Computed density of states near the Fermi level and distance to the site's neighbours of point defects in crystals that contain titanium

Below are GFN1-xTB values of density of states near the Fermi level and distance to the site's neighbours for 13 point defects in crystals that contain titanium, obtained with tblite.

```
crystal    crystal structure                      defect  DOS within 0.4 eV of the Fermi level (states/eV per atom)  mean distance to neighbours (Å)
TiS2                       –             8.33% Al, sheet                                                       0.47                            2.351
Ti4O5                   I4/m   N-doped, cell of 36 atoms                                                       1.78                            2.022
TiMoS4                 P-6m2  As-doped, cell of 24 atoms                                                       0.75                            2.631
Ti2SeS                  Imm2                      25% Te                                                       3.28                            2.899
Ti3SeS2                P-6m2  Hf-doped, cell of 24 atoms                                                       2.61                            2.633
ZrTiSe4                    –             16.7% Al, sheet                                                       0.87                            2.519
TiSe2                      –             14.3% Hf, sheet                                                       0.96                            2.611
TiS                  WC type   P-doped, cell of 54 atoms                                                       2.60                            2.529
TiMoSe2S2              P-6m2  Sc-doped, cell of 24 atoms                                                       0.54                            2.461
Ti2O               CdI2 type                     5.56% N                                                       2.65                            2.123
TiMoSe4                P-6m2                    6.25% As                                                       0.76                            2.642
TiNbS4                  Cmmm  Cl-doped, cell of 24 atoms                                                       0.86                            2.701
TiO                    P-62m  Zr-doped, cell of 36 atoms                                                       1.18                            2.129
```

Here the distance to the site's neighbours does not follow the density of states near the Fermi level in any evident way.